**Results for crystals that contain niobium, densities of states near the Fermi level**

This log entry collects the densities of states near the Fermi level of 9 crystals that contain niobium, calculated at the r2SCAN level in the unnamed code. The geometries used here come from an earlier relaxation with PBE. For reference, the mean atomic mass is read off the formula rather than calculated.

```
crystal            DOS within 0.2 eV of the Fermi level (states/eV per atom)  mean atomic mass (u)
Nb2WCN2 (P3m1)                                                          0.15                    68
KLaNb2O6 (P4/mmm)                                                       0.29                    46
HfNbAlC (P-3m1)                                                         0.31                    78
NbMo2CN2 (P3m1)                                                         0.32                    54
HfNbN2 (C2/m)                                                           0.33                    75
Nb2AlC (P6_3/mmc)                                                       0.38                    56
TiNbSi4 (Amm2)                                                          0.40                    42
NbO2 (rutile)                                                           0.49                    42
TiNbAl4 (Amm2)                                                          0.57                    41
```

TiNbAl4 has the highest density of states near the Fermi level of the set, 0.57 states/eV per atom, while the lowest density of states near the Fermi level is that of Nb2WCN2, 0.15 states/eV per atom. As a rule, though with exceptions, the mean atomic mass is lower in crystals whose density of states near the Fermi level is higher. Not every pair follows the tendency. The density of states near the Fermi level of HfNbN2 is higher than that of KLaNb2O6 (0.33 states/eV per atom versus 0.29 states/eV per atom), while its mean atomic mass of 75 u is higher than the 46 u of KLaNb2O6.